# Crystals that contain germanium: calculated maximum zone-centre phonon frequency without LO shift and band gap

The following table summarises the maximum zone-centre phonon frequency without LO shift and band gap obtained so far for 7 crystals that contain germanium. Every value comes from a calculation with MS2, run in VASP.

| crystal | structure | max. phonon at Γ, no LO shift (cm⁻¹) | band gap (eV) |
|---|---|---|---|
| GePb | zinc blende | 185.53 | 0.00 |
| GeSn | zinc blende | 237.80 | 0.00 |
| Mg2Ge | antifluorite | 254.87 | 0.25 |
| TiGe | zinc blende | 282.92 | 0.24 |
| SiGe | R-3m | 505.12 | 0.70 |
| GeSnO4 | Cmmm | 800.55 | 1.30 |
| MgGeN2 | P3m1 | 816.49 | 0.33 |

Looking across the table, the band gap and the maximum zone-centre phonon frequency without LO shift mostly move together, so that a larger band gap usually comes with a higher maximum zone-centre phonon frequency without LO shift. This tendency does not hold everywhere. Mg2Ge has a larger band gap than TiGe (0.25 eV against 0.24 eV), yet its maximum zone-centre phonon frequency without LO shift of 254.87 cm⁻¹ is lower than the 282.92 cm⁻¹ of TiGe.